## Calculated density and bulk modulus for crystals of space group Pm

The table lists the density and bulk modulus of 8 crystals of space group Pm, calculated with MACE-MPA-0 in MACE 0.3.16. The mean atomic mass is not a calculated result but follows directly from the chemical formula.

\begin{tabular}{lrrr}
\hline
crystal & density (g/cm³) & mean atomic mass (u) & bulk modulus (GPa) \\
\hline
PtIr3Si2Ge2 & 13.14 & 121.6 & 196 \\
Pt2Ir2SiGe3 & 13.30 & 127.6 & 180 \\
Zr3HfSi4 & 6.71 & 70.6 & 149 \\
Ti2NiMoSi4 & 5.36 & 45.3 & 139 \\
Mg3CdHg4O8 & 7.40 & 69.7 & 65 \\
Al2Ga2SbAs3 & 4.51 & 67.5 & 64 \\
Mg4TeS3 & 2.58 & 40.1 & 47 \\
SiGe5Sb8 & 5.04 & 97.5 & 20 \\
\hline
\end{tabular}

The highest bulk modulus in the set belongs to PtIr3Si2Ge2, at 196 GPa, while SiGe5Sb8 has the lowest bulk modulus, at 20 GPa. Where the density is higher, the bulk modulus is usually higher too. The trend does not hold for Pt2Ir2SiGe3 and PtIr3Si2Ge2. Although the density of Pt2Ir2SiGe3 is higher (13.30 g/cm³ compared with 13.14 g/cm³), its bulk modulus is lower, at 180 GPa against 196 GPa. For the 5 crystals that contain silicon, the mean bulk modulus is 137 GPa. The remaining crystals average 59 GPa.